Calculations with PBE in the unnamed code have given us the bulk modulus, Young's modulus and minimum optical phonon frequency of 14 crystals that contain yttrium, which are set out in the table below.

```
crystal           structure  bulk modulus (GPa)  Young's modulus (GPa)  min. optical phonon at Γ (cm⁻¹)
La2YAl3O9            P4/mmm              194.21                    318                              -92
YSc3AlN5                R3m              193.26                    315                              109
YTiO3      cubic perovskite              188.97                    156                             -118
Y2Sc3N5              I4/mmm              173.91                    320                               44
Y2ScAlN4             I4/mmm              173.03                    306                             -279
YScInN3                Imm2              166.74                    240                              113
NaYZr2O6              Fm-3m              160.59                    202                             -300
Y6AlN7                 C2/m              158.01                    257                             -289
Y2Si2O7                C2/m              138.07                    157                              110
YCd4PO4              P4/mmm               87.10                     93                               55
Y4P3F3                 P2/m               70.69                     65                               18
YTaPb2O6               Amm2               66.67                     46                               45
LiY6In                P-6m2               39.28                     52                              -51
LaY                    P3m1               32.20                     50                               39
```

Among these crystals, YScInN3 has the highest minimum optical phonon frequency, at 113 cm⁻¹, while NaYZr2O6 has the lowest, at -300 cm⁻¹. Knowing the bulk modulus of a crystal in this table tells us little about its minimum optical phonon frequency. Y2Sc3N5 and Y2ScAlN4 have almost the same bulk modulus (173.91 GPa and 173.03 GPa), yet their minimum optical phonon frequency differs clearly, at 44 cm⁻¹ and -279 cm⁻¹.

In the phonon table below, a negative frequency stands for an imaginary one, which means the structure is not stable in this form.